Densities for a set of crystals of space group P3m1 that contain carbon

For 8 crystals of space group P3m1 that contain carbon, densities were computed at the PET-OMAD-S level using UPET and are summarized in the table. Mean atomic mass is determined by the formula and was not computed.

| crystal | mean atomic mass (u) | density (g/cm³) |
|---|---|---|
| TaSi7C8 | 29.6 | 4.54 |
| TaSi2C3 | 45.5 | 6.52 |
| Si4Sn5C7 | 49.4 | 5.61 |
| Zr2CN | 52.1 | 7.06 |
| TiTaNb2C2 | 73.1 | 8.99 |
| ZrTaCN | 74.5 | 10.92 |
| GeSn3C2 | 75.5 | 6.41 |
| TaW2Mo2C5 | 80.1 | 12.73 |

The data show a general trend of mean atomic mass rising with density. For Zr2CN and GeSn3C2 the trend does not hold: Zr2CN has the higher density (7.06 g/cm³, 6.41 g/cm³ for GeSn3C2), and its mean atomic mass of 52.1 u is lower than the 75.5 u of GeSn3C2. Although its atoms are heavier, GeSn3C2 is less dense than Zr2CN because each atom takes up more room (19.56 Å³ against 12.26 Å³). Density being the mean atomic mass over the volume per atom, the volume difference outweighs the mass difference. For TaSi2C3 and GeSn3C2, density agrees closely (6.52 g/cm³ against 6.41 g/cm³), but mean atomic mass does not (45.5 u against 75.5 u). The density averages 5.56 g/cm³ over the 3 entries that contain silicon and 9.22 g/cm³ over all other entries.